**Maximum gap near the Fermi level and substitution energy of arsenic-doped crystals**

Values of maximum gap near the Fermi level and substitution energy for 11 arsenic-doped crystals. They were calculated in Quantum ESPRESSO with PBE.

\begin{tabular}{lrrrr}
\hline
crystal & crystal structure & defect & max. gap near the Fermi level (eV) & substitution energy (eV) \\
\hline
Al2SbP & Ima2 & As-doped, cell of 32 atoms & 0.315 & 0.150 \\
Si2Ge & P-3m1 & As-doped, cell of 24 atoms & 0.385 & 0.534 \\
Pb6Te5Se & C2/m & As-doped, cell of 24 atoms & 0.547 & 1.255 \\
Ga2InP3 & Cm & As-doped, −3.6\% biaxial strain in the (11-20) plane, cell of 24 atoms & 0.712 & 0.204 \\
AlGaIn4P6 & Pm & As-doped, cell of 24 atoms & 0.738 & 0.052 \\
GeS & – & As-doped, sheet, cell of 32 atoms & 1.110 & 1.571 \\
GaP & I-4m2 & As-doped, +2.4\% biaxial strain in the (001) plane, cell of 32 atoms & 1.147 & 0.154 \\
TaNbO5 & Pmn2\_1 & As-doped, cell of 28 atoms & 1.448 & 6.562 \\
GaAlN2 & Cm & As-doped, cell of 36 atoms & 1.783 & 4.001 \\
Al5GaN6 & P31m & As-doped, cell of 36 atoms & 2.304 & 4.616 \\
Ba3Zn3P2TeO14 & P321 & As-doped, cell of 46 atoms & 2.767 & 3.948 \\
\hline
\end{tabular}

The maximum gap near the Fermi level follows the substitution energy in most cases. A higher substitution energy tends to mean a larger maximum gap near the Fermi level. As-doped Si2Ge goes against this: its substitution energy is higher than that of As-doped AlGaIn4P6 (0.534 eV against 0.052 eV), yet its maximum gap near the Fermi level is smaller (0.385 eV against 0.738 eV). As-doped GaAlN2 and As-doped Ba3Zn3P2TeO14 have nearly the same substitution energy, 4.001 eV and 3.948 eV. Their maximum gap near the Fermi level differs clearly: 1.783 eV for As-doped GaAlN2, 2.767 eV for As-doped Ba3Zn3P2TeO14. The defects are neutral. Their energies are for atoms exchanged with the pure elements.